### Overview of distance to the site's neighbours and change in volume per atom in point defects in crystals that contain selenium

Each row below is one of 15 point defects in crystals that contain selenium, with its distance to the site's neighbours and change in volume per atom as calculated by VASP 6.6.1 using PBE+D3(BJ).

```
crystal,crystal structure,defect,mean distance to neighbours (Å),change in volume (%)
SnSeS,Cm,"Br-doped, cell of 24 atoms",2.89,1.721
GeSn4Se5S5,P3m1,20% Cl,2.84,1.604
WMoSeS3,Cm,8.33% Sb,2.76,2.453
Pt3Te2Se4,P3m1,"Nb-doped, cell of 36 atoms",2.69,1.719
GaInSe2,P6_3mc,"Hg-doped, −1.5% biaxial strain in the (0001) plane, cell of 32 atoms",2.69,-1.259
MoSeS,P3m1,8.33% Sb,2.65,2.259
W4Se5S3,P3m1,"Br-doped, cell of 36 atoms",2.63,0.661
Hf2Te2SeS,P3m1,"As-doped, cell of 24 atoms",2.62,-0.024
VWSe4,P-6m2,"Nb-doped, cell of 24 atoms",2.57,0.552
Mo2TeSe2S,P3m1,"Cl-doped, +1.6% biaxial strain in the (0001) plane, cell of 24 atoms",2.48,-0.206
Pt3Se4S2,C2/m,"P-doped, cell of 27 atoms",2.40,-0.822
Mo2TeSeS2,P3m1,"Nb-doped, −3% biaxial strain in the (0001) plane, cell of 24 atoms",2.40,0.253
Mo4Te3SeS4,P3m1,8.33% V,2.38,-0.632
Mo2SeS3,Pmn2_1,12.5% Fe,2.33,-0.584
WSeS,P-6m2,"N-doped, cell of 24 atoms",2.00,-1.186
```

Among the crystals in the table, WMoSeS3 with 8.33% Sb has the largest change in volume per atom at 2.453 %, and Hg-doped GaInSe2 has the smallest at -1.259 %. Looking at distance to the site's neighbours and change in volume per atom side by side, most crystals with a larger distance to the site's neighbours also show a larger change in volume per atom. One exception is Hg-doped GaInSe2. Its distance to the site's neighbours is larger than that of Nb-doped Mo2TeSeS2 (2.69 Å against 2.40 Å), yet its change in volume per atom is smaller (-1.259 % against 0.253 %). Although MoSeS with 8.33% Sb and Br-doped W4Se5S3 match closely in distance to the site's neighbours, at 2.65 Å and 2.63 Å, they differ clearly in change in volume per atom, at 2.259 % and 0.661 %.